The following table gives calculated values for 16 crystals of space group C2: the formation energy and effective hole mass, obtained with PBE in Quantum ESPRESSO 7.5. The mean atomic mass is simply worked out from the formula, not obtained from the calculations.

```
crystal,formation energy (eV/atom),hole mass (mₑ),mean atomic mass (u)
Si3Pb2C5,0.4847,0.5,56
Al2B3Sb5,0.2675,0.2,70
Al2B3As5,-0.0600,0.2,46
K2Hg3Ge2Te8,-0.3163,0.8,123
Cd4P6ICl,-0.3291,0.5,66
Al2B3P5,-0.3321,0.3,24
K2Hg3Ge2Se8,-0.5087,1.1,97
ZnGa4HgS8,-0.6286,0.5,57
SnCO4,-1.1491,4.7,32
Bi2AsPO8,-1.5314,1.6,54
NaLiB2O4,-2.2330,3.1,14
Si3GeO8,-2.4867,2.4,24
LuScGe2O7,-2.5650,2.6,43
YInSi2O7,-2.7352,2.5,34
Y2TaNbO8,-3.2103,1.8,48
MgSc6HfO12,-3.2909,3.1,33
```

- The 8 crystals that contain oxygen have a mean effective hole mass of 2.7 mₑ. For the others, the mean is 0.5 mₑ.
- As a tendency, a larger effective hole mass goes with a lower formation energy. A few crystals may depart from it.
- The trend does not hold for SnCO4 and Y2TaNbO8. Although SnCO4 has the larger effective hole mass, 4.7 mₑ compared with 1.8 mₑ, its formation energy of -1.1491 eV/atom is higher than that of Y2TaNbO8, -3.2103 eV/atom.